For each of 8 crystals of space group P3m1, the following table gives the maximum atomic spin moment, degree of spin polarisation near the Fermi level and density as calculated with PBE+D3(BJ) in the unnamed code.

```
crystal    max. spin moment of an atom (μB)  degree of spin polarisation (%)  density (g/cm³)
VSnTe4                                 1.61                            51.82             6.80
VPtSe3S                                1.26                            76.56             7.35
VSn2Se3S3                              1.18                            77.65             5.19
Ti2VSe2S4                              0.91                            18.53             4.37
ScVSe2S2                               0.78                            10.22             4.41
V2Se3S                                 0.72                            34.95             5.67
VPSe2S2                                0.67                            11.99             4.58
NaTiWO4                                0.39                            40.39             6.98
```

Of all entries, Ti2VSe2S4 has the lowest density at 4.37 g/cm³, whereas VPtSe3S reaches 7.35 g/cm³, the highest density listed. In most cases, a higher degree of spin polarisation near the Fermi level goes together with a higher density. Compared with NaTiWO4, VSn2Se3S3 has a higher degree of spin polarisation near the Fermi level (77.65 % vs. 40.39 %) and still a lower density (5.19 g/cm³ vs. 6.98 g/cm³), contrary to the trend.